# Calculated mean nearest-neighbour distances of crystals that contain gold

The values below are calculated with PET-OMat-S in UPET 0.3.1 and cover the mean nearest-neighbour distances of 11 crystals that contain gold. Only the mean atomic mass derives from the formula itself, not from the calculations.

\begin{tabular}{lrrr}
\hline
crystal & structure & mean nearest-neighbour distance (Å) & mean atomic mass (u) \\
\hline
InAuPd2 & P4\_2/mmc & 2.81 & 131.2 \\
BeAu & CsCl type & 2.56 & 103.0 \\
YAuO2 & P6\_3/mmc & 2.10 & 79.5 \\
CsAu & CsCl type & 3.79 & 164.9 \\
ZrAu & CsCl type & 2.97 & 144.1 \\
CuAuI2 & R3m & 2.66 & 128.6 \\
Au6TeSCl2 & C2 & 2.58 & 141.2 \\
In3Ag5Au4 & P3m1 & 2.88 & 139.3 \\
Sr2Au3PdGe4 & C222 & 2.77 & 116.3 \\
La2AuPt3Si4 & Amm2 & 2.61 & 117.2 \\
Zn3Ni3AuPt & P-4m2 & 2.65 & 95.5 \\
\hline
\end{tabular}

CsAu has the largest mean nearest-neighbour distance in the table (3.79 Å), and YAuO2 has the smallest mean nearest-neighbour distance (2.10 Å). In most cases, the crystal with the higher mean atomic mass also has the larger mean nearest-neighbour distance. Compared with Sr2Au3PdGe4, Au6TeSCl2 has a higher mean atomic mass (141.2 u against 116.3 u) but a smaller mean nearest-neighbour distance (2.58 Å against 2.77 Å), contrary to the trend.